The table lists the maximum gap near the Fermi level, distance to the site's neighbours and change in volume per atom of 7 magnesium-doped crystals, calculated with r2SCAN in the unnamed code.

```
crystal     crystal structure                                                             defect  max. gap near the Fermi level (eV)  mean distance to neighbours (Å)  change in volume (%)
SiSn                     Imm2                                         Mg-doped, cell of 30 atoms                                 0.4                           2.7241                  1.60
BaSi2                    Pnma                                         Mg-doped, cell of 24 atoms                                 0.6                           2.6826                  0.46
Ga2InAs2P                P3m1                                         Mg-doped, cell of 24 atoms                                 0.7                           2.5313                  1.10
GaIn2P3                  Imm2                                         Mg-doped, cell of 30 atoms                                 1.4                           2.5163                 -0.46
Zn3Cd2Se4S                R3m                                         Mg-doped, cell of 40 atoms                                 1.4                           2.4831                 -0.53
Sc3InN4                  Pmm2  Mg-doped, +2% biaxial strain in the (001) plane, cell of 32 atoms                                 1.8                           2.2335                 -0.29
GaAl3N4                    Pm                                         Mg-doped, cell of 32 atoms                                 4.0                           2.0423                  1.41
```

The distance to the site's neighbours broadly decreases as the maximum gap near the Fermi level increases across the table. At the top of the distance to the site's neighbours scale stands Mg-doped SiSn with 2.7241 Å, at the bottom Mg-doped GaAl3N4 with 2.0423 Å.